Comparing density and mean nearest-neighbour distance across crystals that contain titanium

The following table covers 15 crystals that contain titanium. It shows their calculated density and mean nearest-neighbour distance, obtained with PET-OMat-S in UPET. The mean atomic mass is not a calculated result. It follows directly from the formula of each crystal.

```
crystal	density (g/cm³)	mean atomic mass (u)	mean nearest-neighbour distance (Å)
MgTiGeO5 (Amm2)	4.09	28	1.899
TiTa2CrN4 (P3m1)	8.70	65	1.964
HfTi2SnO8 (P2)	5.54	43	1.964
TiRuO3 (R3c)	6.28	39	1.995
TiCrN2 (P-3m1)	5.77	32	2.081
La6TiVO12 (P-62m)	4.57	56	2.131
TiTaWC3 (Imm2)	11.67	75	2.179
TiTa2Nb2N5 (P-6m2)	10.23	67	2.220
BaTiTe2H2 (Pmm2)	5.98	74	2.362
Ti3NiPt2Ge3 (I-4m2)	8.78	90	2.530
Ti3Se4 (P6_3/m)	5.00	66	2.567
ZrTi3Si4 (Pmm2)	4.58	43	2.627
TiAu2 (I4/mmm)	14.28	147	2.814
TiWTe8 (P422)	7.15	125	2.851
Ti3Hg (Cu3Au type)	8.05	86	2.928
```

The density is highest for TiAu2 (14.28 g/cm³) and lowest for MgTiGeO5 (4.09 g/cm³). Most crystals with a higher mean atomic mass also have a higher density. This is a tendency, not a strict rule.

La6TiVO12 and TiCrN2 go against this tendency. La6TiVO12 has the higher mean atomic mass of the two (56 u and 32 u), but its density of 4.57 g/cm³ is lower than that of TiCrN2, which is 5.77 g/cm³. Compare La6TiVO12 with TiCrN2. The atoms of La6TiVO12 are heavier, but they also occupy more space: 20.42 Å³ against 9.21 Å³. Since density is the mean atomic mass over the volume per atom, La6TiVO12 ends up less dense. The mean atomic mass alone does not fix the density. TiTa2Nb2N5 and Ti3Se4 have a similar mean atomic mass, 67 u and 66 u, and still a clearly different density, 10.23 g/cm³ and 5.00 g/cm³. Of the crystals in the table, 3 contain tantalum. These have a mean density of 10.20 g/cm³. The other crystals have a mean of 6.67 g/cm³. These results come from calculations alone. They do not show that all of the crystals can be made, and some have only ever existed on paper.